This table contains 12 rhodium-doped crystals and their gap between filled and empty levels and maximum atomic spin moment, each calculated with PBEsol in VASP.

| crystal | crystal structure | defect | gap between filled and empty levels (eV) | max. spin moment of an atom (μB) |
|---|---|---|---|---|
| Si2N2O | Cmc2_1 | Rh-doped, cell of 30 atoms | 0.52 | 0.51 |
| Sr4PtO6 | R-3c | Rh-doped, cell of 44 atoms | 0.00 | 0.52 |
| BaTiO3 | R3m | Rh-doped, cell of 35 atoms | 0.00 | 0.52 |
| Cs2PtC2 | P-3m1 | Rh-doped, cell of 30 atoms | 0.00 | 0.54 |
| HfSiO4 | I4_1/amd | Rh-doped, cell of 48 atoms | 0.25 | 0.56 |
| HfO2 | P2_1/c | Rh-doped, cell of 24 atoms | 0.05 | 0.58 |
| ZrO2 | P4_2/nmc | Rh-doped, cell of 48 atoms | 0.43 | 0.64 |
| MoO3 | P2_1/c | Rh-doped, cell of 32 atoms | 0.15 | 1.09 |
| NiO | R-3m | Rh-doped, cell of 28 atoms | 0.00 | 1.27 |
| ZnS | P6_3mc | Rh-doped, cell of 36 atoms | 0.17 | 1.57 |
| ZnO | wurtzite | Rh-doped, cell of 36 atoms | 0.00 | 2.06 |
| BiFeO3 | R3c | Rh-doped, cell of 40 atoms | 0.65 | 3.60 |

Rh-doped Si2N2O and Rh-doped Sr4PtO6 match closely in maximum atomic spin moment (0.51 μB, 0.52 μB) but not in gap between filled and empty levels (0.52 eV, 0.00 eV). No consistent relation between the maximum atomic spin moment and the gap between filled and empty levels is apparent here.